# Young's modulus, effective electron mass and mean nearest-neighbour distance for a set of crystals that contain selenium

For 7 crystals that contain selenium, the Young's modulus, effective electron mass and mean nearest-neighbour distance were calculated with rev-vdW-DF2 using VASP 6.6.1, and the results are collected in the following table. Derived from the formula alone, the mean atomic mass is not a calculated result.

| crystal | structure | Young's modulus (GPa) | mean atomic mass (u) | electron mass (mₑ) | mean nearest-neighbour distance (Å) |
|---|---|---|---|---|---|
| SnSe | Pnma | 46 | 99 | 0.15 | 2.7766 |
| HfSe2 | CdI2 type | 61 | 112 | 0.42 | 2.6741 |
| HfSeS | P3m1 | 63 | 97 | 0.51 | 2.5860 |
| Al2TeSe | P6_3mc | 40 | 65 | 0.43 | 2.5656 |
| Ga2TeSe | P6_3mc | 40 | 87 | 0.09 | 2.5227 |
| CrWSe4 | P-6m2 | 85 | 92 | 1.42 | 2.4886 |
| WMoSe2S2 | P-6m2 | 95 | 84 | 0.64 | 2.4779 |

In most cases, a crystal with a higher Young's modulus also has a larger effective electron mass. SnSe and Al2TeSe run against this tendency: the Young's modulus of SnSe is higher (46 GPa against 40 GPa), yet its effective electron mass is smaller (0.15 mₑ against 0.43 mₑ).